I computed band gap, electron affinity and ionisation energy for 12 films with (110) faces that contain antimony with r2SCAN, using VASP. The results are in the table. The geometries come from an earlier PBEsol relaxation.

| crystal | crystal structure | film | band gap (eV) | electron affinity (eV) | ionisation energy (eV) |
|---|---|---|---|---|---|
| AlSb(110) | zinc blende | 19.6 Å | 0.8 | 4.2 | 5.058 |
| Be5Sn5Sb6P4(110) | – | 11 Å, P at the surface | 0.2 | 4.7 | 4.909 |
| LiMgSb(110) | half-Heusler | 6.7 Å | 0.5 | 2.6 | 3.139 |
| Ba2AgSb(110) | Heusler | 11.6 Å | 0.3 | 2.5 | 2.833 |
| ZnSnSb2(110) | I-42d | 8.9 Å | 0.2 | 4.5 | 4.677 |
| In5Sb2As3(110) | – | 11 Å, Sb at the surface | 0.7 | 4.0 | 4.664 |
| In2SbP(110) | – | 8 Å, Sb at the surface | 0.7 | 3.7 | 4.430 |
| In3SbAs2(110) | – | 13 Å, Sb at the surface | 0.7 | 4.0 | 4.684 |
| In5Bi2Sb3(110) | – | 12 Å, Bi at the surface | 0.8 | 3.6 | 4.327 |
| GaSb(110) | zinc blende | 4.3 Å | 1.1 | 3.9 | 4.998 |
| Na2Mg2SbAs(110) | Pmma | 9.0 Å | 1.4 | 2.8 | 4.198 |
| Al2SbP(110) | – | 9 Å, P at the surface | 1.0 | 4.3 | 5.289 |

Crystals with a larger electron affinity mostly have a higher ionisation energy too. One exception: ZnSnSb2(110) has a larger electron affinity than GaSb(110), 4.5 eV against 3.9 eV, but its ionisation energy is lower, 4.677 eV against 4.998 eV. Be5Sn5Sb6P4(110) and AlSb(110) break the tendency too. Be5Sn5Sb6P4(110) has the larger electron affinity (4.7 eV against 4.2 eV), yet its ionisation energy is lower (4.909 eV against 5.058 eV). The ionisation energy is highest for Al2SbP(110), with 5.289 eV, and lowest for Ba2AgSb(110), with 2.833 eV.